In this exercise we examine 10 crystals of space group P4/mmm. The table reports their elastic constant C13 and bulk modulus, each calculated with PET-OMat-S as implemented in UPET.

```
crystal    C13 (GPa)  bulk modulus (GPa)
Li2GaPTe          10                  40
CaSn2Pb           33                  42
Al3Co2Ag         102                 129
TiAl5WMo          85                 135
Y3InN4            91                 149
Nb3AlCu2         123                 153
Ba2TaRuO6         78                 158
Mn4Co3Ni         125                 162
Fe5Co4Ni         156                 168
TiNb3CN3         135                 280
```

A higher elastic constant C13 is generally accompanied by a higher bulk modulus in this table. One exception is Al3Co2Ag. Its elastic constant C13 of 102 GPa exceeds the 78 GPa of Ba2TaRuO6, while its bulk modulus, at 129 GPa, is lower than that of Ba2TaRuO6, at 158 GPa. Of the crystals in the table, TiNb3CN3 has the highest bulk modulus, at 280 GPa, and Li2GaPTe the lowest, at 40 GPa.